The following table contains the electron affinity, band gap and ionisation energy of 9 films with (100) faces. All values are calculated, using PBE in GPAW 26.7.0.

| crystal | crystal structure | film | electron affinity (eV) | band gap (eV) | ionisation energy (eV) |
|---|---|---|---|---|---|
| ZrO2(100) | P4_2/nmc | 5.4 Å | 2.3 | 2.653 | 4.93 |
| SiGe(100) | Pmna | 4.0 Å, H-capped | 3.0 | 2.024 | 5.04 |
| HfO2(100) | Pca2_1 | 5.3 Å | 3.2 | 4.086 | 7.24 |
| ZrTiO4(100) | C2/m | 5.2 Å | 3.2 | 2.927 | 6.12 |
| MgZnO2(100) | Ama2 | 11.5 Å | 3.7 | 1.848 | 5.59 |
| Si2Sn(100) | C2/m | 12.3 Å, H-capped | 3.9 | 0.594 | 4.45 |
| Al3Sb2P(100) | I-4m2 | 8.5 Å | 4.2 | 0.687 | 4.85 |
| Nb2O5(100) | C2/m | 19.5 Å | 4.5 | 1.292 | 5.83 |
| TiO2(100) | – | 9 Å, O at the surface | 5.2 | 2.433 | 7.68 |

In most cases, a crystal with a larger band gap also has a higher ionisation energy. Comparing ZrO2(100) with Nb2O5(100) gives a counterexample. The band gap is larger for ZrO2(100) (2.653 eV against 1.292 eV), while the ionisation energy is lower (4.93 eV against 5.83 eV). HfO2(100) shows the largest band gap, 4.086 eV, whereas Si2Sn(100) shows the smallest, 0.594 eV.